Calculated density of states near the Fermi level, substitution energy and distance to the site's neighbours of nickel-doped crystals

This data set lists the density of states near the Fermi level, substitution energy and distance to the site's neighbours of 20 nickel-doped crystals, all calculated with r2SCAN+rVV10 in the unnamed plane-wave code.

| crystal | crystal structure | defect | DOS within 0.4 eV of the Fermi level (states/eV per atom) | substitution energy (eV) | mean distance to neighbours (Å) |
|---|---|---|---|---|---|
| Ti | hcp | Ni-doped, cell of 36 atoms | 1.145 | 0.1 | 2.8331 |
| CuPt7 | Fm-3m | Ni-doped, cell of 32 atoms | 1.113 | -0.1 | 2.7015 |
| Nb3Pt | Pm-3n | Ni-doped, cell of 32 atoms | 1.042 | 1.5 | 2.8353 |
| Ru | fcc | Ni-doped, cell of 27 atoms | 0.992 | 0.2 | 2.6675 |
| CaRh2 | cubic Laves | Ni-doped, cell of 24 atoms | 0.867 | 0.2 | 2.5882 |
| FePt3 | P4/mmm | Ni-doped, cell of 32 atoms | 0.757 | 0.9 | 2.7336 |
| Fe3Ge | Fm-3m | Ni-doped, cell of 32 atoms | 0.697 | -0.7 | 2.4808 |
| Al4RhRu3 | Im-3m | Ni-doped, cell of 32 atoms | 0.610 | 0.8 | 2.5635 |
| LuRu2Si2 | I4/mmm | Ni-doped, cell of 25 atoms | 0.550 | 2.7 | 2.4017 |
| Ta2Si | I4/mcm | Ni-doped, cell of 24 atoms | 0.522 | 0.4 | 2.5715 |
| Hf4Co7Ge6 | Im-3m | Ni-doped, cell of 34 atoms | 0.510 | 0.1 | 2.4893 |
| Y3Pd4 | R-3 | Ni-doped, cell of 28 atoms | 0.486 | 1.3 | 2.8688 |
| CoCuSn4 | P4/mmm | Ni-doped, cell of 24 atoms | 0.397 | -0.8 | 2.6813 |
| PtSn2 | fluorite | Ni-doped, cell of 24 atoms | 0.333 | 1.0 | 2.7184 |
| AlCuPt2 | P4/mmm | Ni-doped, cell of 32 atoms | 0.288 | 0.2 | 2.6733 |
| CoSi2 | fluorite | Ni-doped, cell of 24 atoms | 0.280 | -0.2 | 2.3250 |
| AlPd | P2_13 | Ni-doped, cell of 32 atoms | 0.265 | 0.8 | 2.7345 |
| Pt2Ge | P-62m | Ni-doped, cell of 27 atoms | 0.222 | 0.3 | 2.7605 |
| In7Pd3 | Im-3m | Ni-doped, cell of 40 atoms | 0.218 | 1.0 | 2.7138 |
| Pd2Si | P-62m | Ni-doped, cell of 27 atoms | 0.217 | 0.3 | 2.3238 |

Among the crystals listed, the highest density of states near the Fermi level belongs to Ni-doped Ti (1.145 states/eV per atom) and the lowest density of states near the Fermi level to Ni-doped Pd2Si (0.217 states/eV per atom). There is no evident connection between the distance to the site's neighbours and the density of states near the Fermi level of the crystals listed here. Although the distance to the site's neighbours of Ni-doped CuPt7 is close to that of Ni-doped CoCuSn4, at 2.7015 Å compared with 2.6813 Å, the two crystals have clearly different densities of states near the Fermi level, 1.113 states/eV per atom for Ni-doped CuPt7 and 0.397 states/eV per atom for Ni-doped CoCuSn4.